Band gaps for a set of crystals that contain magnesium

Calculations with PBE in GPAW give the band gaps of the 12 crystals that contain magnesium listed here. Before these calculations, the structures were relaxed with a different method, r2SCAN. The mean atomic mass follows from the formula alone and does not come from the calculations.

| crystal | structure | band gap (eV) | mean atomic mass (u) |
|---|---|---|---|
| SrMgC2O6 | Pmc2_1 | 4.3 | 23 |
| CsMgBr3 | R-3m | 3.7 | 79 |
| Mg5ZnO6 | P31m | 3.1 | 24 |
| LaLuMgO4 | I4mm | 2.9 | 57 |
| MgZnO2 | Cmmm | 2.1 | 30 |
| MgSe | rock salt | 1.8 | 52 |
| Mg3Cd3SeS5 | P3m1 | 1.6 | 54 |
| Mg3Zn5Te8 | Pm | 1.5 | 89 |
| Mg2ZnCdSe4 | C2/m | 0.5 | 68 |
| MgHgTeSe | R3m | 0.2 | 108 |
| MgHg5Se3S3 | P3m1 | 0.0 | 113 |
| MgPt | P2_13 | 0.0 | 110 |

Grouping the table shows a mean band gap of 3.1 eV among the 4 crystals that contain oxygen and of 1.2 eV among the remainder. Crystals with a larger band gap tend to have a lower mean atomic mass. The trend does not hold everywhere. Compared with MgSe, CsMgBr3 has a larger band gap (3.7 eV against 1.8 eV), but its mean atomic mass is higher (79 u against 52 u).